# Point defects in crystals that contain tin: calculated change in volume per atom and distance to the site's neighbours

The table lists the change in volume per atom and distance to the site's neighbours of 10 point defects in crystals that contain tin, calculated with PBEsol in the unnamed code.

\begin{tabular}{lrrrr}
\hline
crystal & crystal structure & defect & change in volume (\%) & mean distance to neighbours (Å) \\
\hline
Au5Sn & R32 & Co-doped, cell of 24 atoms & -2.3 & 2.836 \\
Si5Ge6Sn & P3m1 & In-doped, cell of 48 atoms & -0.2 & 2.560 \\
ZnSnP2 & I-42d & 12.5\% Br & 4.0 & 2.818 \\
AuSn & NiAs type & Be-doped, cell of 32 atoms & -1.0 & 2.725 \\
Si3GeSn2N8 & Pm & Sb-doped, cell of 28 atoms & 0.3 & 2.039 \\
NiCuAgSn & Pm & 25\% In & 3.5 & 2.859 \\
Ge3Sn & Pmn2\_1 & 4.17\% P & -0.1 & 2.520 \\
V3Sn & Pm-3n & 4.17\% Mo & 0.4 & 2.858 \\
IrSn2 & fluorite & 3.12\% Ge & -0.5 & 2.649 \\
In2SnTe & I-42d & P-doped, cell of 32 atoms & -1.6 & 2.613 \\
\hline
\end{tabular}

The distance to the site's neighbours does not follow the change in volume per atom in any clear way here. Of all entries, ZnSnP2 with 12.5% Br has the largest change in volume per atom, 4.0 %, and Co-doped Au5Sn the smallest, -2.3 %.